Calculations with LDA in Elk 10.4.9 gave the minimum direct gaps of the 9 crystals that contain selenium in this table. All crystal structures had first been relaxed with PBE. The mean atomic mass follows directly from the formula and is not a calculated value.

```
crystal             minimum direct gap (eV)  mean atomic mass (u)
CdSe (zinc blende)                     0.23                  95.7
Zn4TeSe3 (P-43m)                       0.71                  78.3
MgHgSe2 (P-4m2)                        0.35                  95.7
Cd2SeS (P3m1)                          0.40                  84.0
CdPbSe2 (R-3m)                         0.61                 119.4
MgCdSe2 (P3m1)                         1.04                  73.7
BaMgSe2 (R-3m)                         1.69                  79.9
LiSbTeSe (P3m1)                        0.91                  83.8
ZnSe (wurtzite)                        0.93                  72.2
```

Where the mean atomic mass is higher, the minimum direct gap tends to be smaller. An exception: BaMgSe2 has a higher mean atomic mass than ZnSe (79.9 u against 72.2 u), and still its minimum direct gap of 1.69 eV is larger than that of ZnSe, 0.93 eV.

BaMgSe2 has the largest minimum direct gap in the table, 1.69 eV. CdSe has the smallest minimum direct gap, 0.23 eV. The 3 crystals that contain magnesium have a mean minimum direct gap of 1.03 eV, the others one of 0.63 eV.